**Screening results: density and volume per atom for crystals that contain zirconium**

This table brings together the density and volume per atom of 9 crystals that contain zirconium. The numbers come from calculations with SevenNet-0 in SevenNet. The column with the mean atomic mass needs no calculation, since it follows from the chemical formula.

| crystal | density (g/cm³) | volume per atom (Å³) | mean atomic mass (u) |
|---|---|---|---|
| ZrS (NiAs type) | 5.71 | 17.93 | 61.64 |
| SrZrSnPbO6 (P4/mmm) | 6.93 | 14.40 | 60.07 |
| ZrTiSiGe (Pmm2) | 5.84 | 17.06 | 59.95 |
| Sr3ZrHf2O9 (P4/mmm) | 6.57 | 14.40 | 57.00 |
| ZrHf2GeO8 (P-42m) | 8.18 | 10.97 | 54.07 |
| Zr2MoN3 (P-3m1) | 7.69 | 11.53 | 53.40 |
| KLaZr2O6 (Amm2) | 5.13 | 14.78 | 45.64 |
| ZrHfTi2O8 (Cm) | 5.13 | 13.32 | 41.12 |
| ZrTi2SiO8 (P-1) | 4.47 | 10.61 | 28.59 |

- There is a general tendency for a larger volume per atom to come with a higher mean atomic mass, with some exceptions.
- Compare ZrHf2GeO8 with KLaZr2O6: the mean atomic mass is higher for ZrHf2GeO8 (54.07 u against 45.64 u), while the volume per atom is smaller (10.97 Å³ against 14.78 Å³).
- The mean volume per atom is 13.08 Å³ among the 6 crystals that contain oxygen and 15.51 Å³ among the rest.